## Calculated mean nearest-neighbour distance and minimum optical phonon frequency for crystals with the cubic perovskite structure

We calculated the mean nearest-neighbour distance and minimum optical phonon frequency of 16 crystals with the cubic perovskite structure with r2SCAN, using the unnamed plane-wave code. The results are shown in the table below.

```
crystal  mean nearest-neighbour distance (Å)  min. optical phonon at Γ (cm⁻¹)
SrSiO3                                 1.980                           254.63
PbZrO3                                 2.252                          -134.71
RbZnF3                                 2.224                           124.43
BaZrS3                                 2.724                            26.85
CsCaF3                                 2.446                            94.42
RbCaF3                                 2.409                            65.00
SrTiO3                                 2.115                           -84.39
SrZrO3                                 2.245                           -63.01
BaLiF3                                 2.156                           138.63
BaTiO3                                 2.162                          -227.17
TiGeO3                                 2.086                          -255.76
SnPbO3                                 2.207                          -108.36
TiInO3                                 2.101                          -186.27
CaLiF3                                 2.001                           -27.39
BaSnO3                                 2.237                           132.07
CsMgF3                                 2.271                           157.27
```

Sorting the crystals by mean nearest-neighbour distance does not bring any order into the minimum optical phonon frequency. In this table, the two properties are not clearly related. PbZrO3 and BaSnO3 have nearly the same mean nearest-neighbour distance, 2.252 Å and 2.237 Å, but their minimum optical phonon frequency differs clearly: -134.71 cm⁻¹ against 132.07 cm⁻¹.

In this table, a negative phonon frequency is how an imaginary frequency is written. An imaginary frequency tells us that the structure is not stable in this form.